Calculations with PBE in the unnamed plane-wave code supply the density of states at the Fermi level, surface energy and mean nearest-neighbour distance of 6 films with (11-20) faces, and the table collects the results.

\begin{tabular}{lrrrrr}
\hline
crystal & crystal structure & film & DOS at the Fermi level (states/eV per atom) & surface energy (J/m²) & mean nearest-neighbour distance (Å) \\
\hline
MgPb(11-20) & R-3m & 8.9 Å & 0.545 & 0.5 & 3.120 \\
Si2GeC(11-20) & R3m & 5.2 Å & 0.364 & 0.6 & 2.002 \\
Ag2O(11-20) & CdI2 type & 12.8 Å & 0.764 & 0.8 & 2.287 \\
Si9Pb(11-20) & R3m & 4.0 Å & 0.239 & 0.8 & 2.365 \\
WN(11-20) & WC type & 10.0 Å & 0.358 & 1.6 & 2.152 \\
ScNbC2(11-20) & R-3m & 6.4 Å & 0.160 & 2.8 & 2.091 \\
\hline
\end{tabular}

Of all the crystals in the table, Ag2O(11-20) has the highest density of states at the Fermi level, at 0.764 states/eV per atom, whereas ScNbC2(11-20) has the lowest density of states at the Fermi level, at 0.160 states/eV per atom. The table suggests that the surface energy runs against the density of states at the Fermi level, so that a higher density of states at the Fermi level generally goes along with a lower surface energy. A counterexample is provided by Ag2O(11-20), whose density of states at the Fermi level of 0.764 states/eV per atom is higher than the 0.364 states/eV per atom of Si2GeC(11-20), while its surface energy (0.8 J/m²) is nevertheless higher than the 0.6 J/m² of Si2GeC(11-20). A close similarity in density of states at the Fermi level does not guarantee one in surface energy. Si2GeC(11-20) (0.364 states/eV per atom) and WN(11-20) (0.358 states/eV per atom) are a case in point, with a surface energy of 0.6 J/m² and 1.6 J/m².